## Crystals of space group Pnma compared by mean nearest-neighbour distance and band gap

Using SIESTA and WC, I worked out the mean nearest-neighbour distance and band gap of 10 crystals of space group Pnma. The results are gathered in the table.

| crystal | mean nearest-neighbour distance (Å) | band gap (eV) |
|---|---|---|
| MnAsS | 2.376 | 0.00 |
| PbF2 | 2.475 | 4.13 |
| PdSi | 2.445 | 0.00 |
| NiGe | 2.341 | 0.00 |
| TiCoSi | 2.376 | 0.00 |
| PbCl2 | 2.908 | 3.63 |
| CoWP | 2.243 | 0.00 |
| SrH2 | 2.447 | 2.93 |
| PbBr2 | 3.020 | 3.02 |
| PbI2 | 3.209 | 2.17 |

On average, the band gap is 3.24 eV for the 4 crystals that contain lead and 0.49 eV for the rest. The band gap and the mean nearest-neighbour distance largely move in step: the larger the one, the larger the other, as a rule. The tendency does not hold for PbF2 compared with PbI2. Although the band gap of PbF2 is larger (4.13 eV against 2.17 eV), its mean nearest-neighbour distance, 2.475 Å, is smaller than the 3.209 Å of PbI2.